## Computed Poisson's ratio, effective electron mass and linear thermal expansion coefficient at 300 K for crystals that contain copper

The table below lists the Poisson's ratio, effective electron mass and linear thermal expansion coefficient at 300 K of 10 crystals that contain copper, as calculated with PBEsol in Quantum ESPRESSO.

```
crystal            Poisson's ratio  electron mass (mₑ)  linear thermal expansion at 300 K (×10⁻⁶/K)
CuPN2 (I-42d)                 0.30                 0.4                                          6.5
BaCuSF (P4/nmm)               0.30                 0.5                                         21.2
AlCuTe2 (I-42d)               0.31                 0.1                                          6.8
Al2InCu3O6 (C2/m)             0.33                 0.6                                          5.6
AlGa2Cu3O6 (C2/m)             0.33                 0.5                                          6.5
ScGa2Cu3O6 (C2/m)             0.35                 0.6                                          5.3
Cu4I3Cl (P-43m)               0.36                 0.2                                         14.1
InCuO2 (P6_3/mmc)             0.38                 0.5                                          3.8
YIn2Cu3O6 (C2/m)              0.38                 0.6                                          2.1
CuBr (wurtzite)               0.40                 0.1                                         10.0
```

At 21.2 ×10⁻⁶/K, the linear thermal expansion coefficient at 300 K of BaCuSF is the largest in this set. That of YIn2Cu3O6, at 2.1 ×10⁻⁶/K, is the smallest. A tendency is apparent: where the linear thermal expansion coefficient at 300 K is larger, the effective electron mass is usually smaller. One exception is BaCuSF, compared with AlCuTe2. Although the linear thermal expansion coefficient at 300 K of BaCuSF is larger (21.2 ×10⁻⁶/K against 6.8 ×10⁻⁶/K), its effective electron mass (0.5 mₑ) is larger than that of AlCuTe2 (0.1 mₑ). The results for Al2InCu3O6 and InCuO2 do not follow the tendency either. Al2InCu3O6 shows the larger linear thermal expansion coefficient at 300 K of the two (5.6 ×10⁻⁶/K compared with 3.8 ×10⁻⁶/K), whereas its effective electron mass, at 0.6 mₑ, is larger than the value of 0.5 mₑ obtained for InCuO2. Averaged over the 5 crystals that contain oxygen, the linear thermal expansion coefficient at 300 K is 4.7 ×10⁻⁶/K. For the others, the average is 11.7 ×10⁻⁶/K.